Calculated formation energy and band gap are given below for 8 crystals of space group C2 that contain oxygen. All values were obtained with LDA using VASP.

```json
[
  {"crystal": "LaLuNb2O8", "formation energy (eV/atom)": -3.58, "band gap (eV)": 3.5},
  {"crystal": "LaNb2AlO8", "formation energy (eV/atom)": -3.23, "band gap (eV)": 3.0},
  {"crystal": "Li2SN2O5", "formation energy (eV/atom)": -1.10, "band gap (eV)": 1.2},
  {"crystal": "BaSr2Sn3O6", "formation energy (eV/atom)": -2.32, "band gap (eV)": 0.0},
  {"crystal": "BaSr2Zn3O6", "formation energy (eV/atom)": -2.40, "band gap (eV)": 2.3},
  {"crystal": "Cu2SeO", "formation energy (eV/atom)": -0.40, "band gap (eV)": 0.0},
  {"crystal": "Ba2SrCo3O6", "formation energy (eV/atom)": -1.98, "band gap (eV)": 0.0},
  {"crystal": "V4WMoO16", "formation energy (eV/atom)": -2.47, "band gap (eV)": 0.5}
]
```

As a rule, though not always, a higher formation energy comes with a smaller band gap. The tendency does not hold for Li2SN2O5 and BaSr2Sn3O6. Although Li2SN2O5 has a higher formation energy (-1.10 eV/atom, against -2.32 eV/atom for BaSr2Sn3O6), its band gap of 1.2 eV is larger than the 0.0 eV of BaSr2Sn3O6.